# Crystals of space group Cmmm: maximum atomic spin moments

We look at the maximum atomic spin moments of 7 crystals of space group Cmmm. The numbers are calculated, not measured. The method is r2SCAN, and the program is VASP. Structure relaxation was done separately, with PBEsol. The column for mean atomic mass comes from the chemical formula alone.

| crystal | mean atomic mass (u) | max. spin moment of an atom (μB) |
|---|---|---|
| MnFeNiPt | 91.14 | 3.63 |
| Fe2Sn | 76.80 | 2.40 |
| Fe2CoPd | 69.26 | 3.06 |
| HfTi2TaO8 | 48.60 | 0.44 |
| HfTi2NbO8 | 41.26 | 0.33 |
| HfTi2VO8 | 37.76 | 0.96 |
| Ti3VO8 | 26.88 | 0.94 |

A higher mean atomic mass usually means a larger maximum atomic spin moment in this table. The link is a tendency, not an exact one. HfTi2TaO8 and HfTi2VO8 do not fit the tendency. HfTi2TaO8 has a higher mean atomic mass (48.60 u, against 37.76 u for HfTi2VO8). Its maximum atomic spin moment is smaller all the same (0.44 μB, against 0.96 μB). The series HfTi2VO8 0.96 μB, HfTi2NbO8 0.33 μB, HfTi2TaO8 0.44 μB replaces one element by the next one down its group. The maximum atomic spin moment shows no steady trend along it. Consider the 3 crystals that contain iron. Their maximum atomic spin moment averages 3.03 μB. For all other crystals, the average is 0.67 μB. The maximum atomic spin moment is largest for MnFeNiPt (3.63 μB). It is smallest for HfTi2NbO8 (0.33 μB). Calculations of this kind do not show whether all of these crystals can be made. Some of them exist only on paper.